### Density, mean nearest-neighbour distance, band gap and formation energy computed for crystals that contain barium

We used VASP with r2SCAN to calculate the density, mean nearest-neighbour distance, band gap and formation energy of 7 crystals that contain barium, and the table summarizes what came out.

\begin{tabular}{lrrrrr}
\hline
crystal & structure & density (g/cm³) & mean nearest-neighbour distance (Å) & band gap (eV) & formation energy (eV/atom) \\
\hline
Ba3Sr5 & I4/mmm & 2.915 & 4.39 & 0.00 & 0.014 \\
BaIn3 & Cu3Au type & 6.418 & 3.53 & 0.00 & -0.333 \\
BaGe2Pb & C2/m & 7.128 & 2.99 & 0.00 & -0.298 \\
BaNbPO2 & P4/mmm & 5.630 & 2.34 & 0.00 & -2.086 \\
Ba3NiO4 & I4/mmm & 6.425 & 2.21 & 1.89 & -2.346 \\
BaTaO3 & P6\_3/mmc & 8.582 & 2.20 & 0.00 & -3.135 \\
Ba2SrHfTi2O9 & Cmmm & 6.596 & 2.15 & 2.57 & -3.547 \\
\hline
\end{tabular}

The mean nearest-neighbour distance tends to follow the formation energy, being larger for most crystals whose formation energy is higher. BaGe2Pb and BaIn3 go against this tendency: with a formation energy of -0.298 eV/atom, BaGe2Pb exceeds BaIn3 (-0.333 eV/atom) in this respect, yet its mean nearest-neighbour distance, 2.99 Å, is smaller than that of BaIn3, 3.53 Å. The mean formation energy is -2.779 eV/atom among the 4 crystals that contain oxygen and -0.206 eV/atom among those that do not.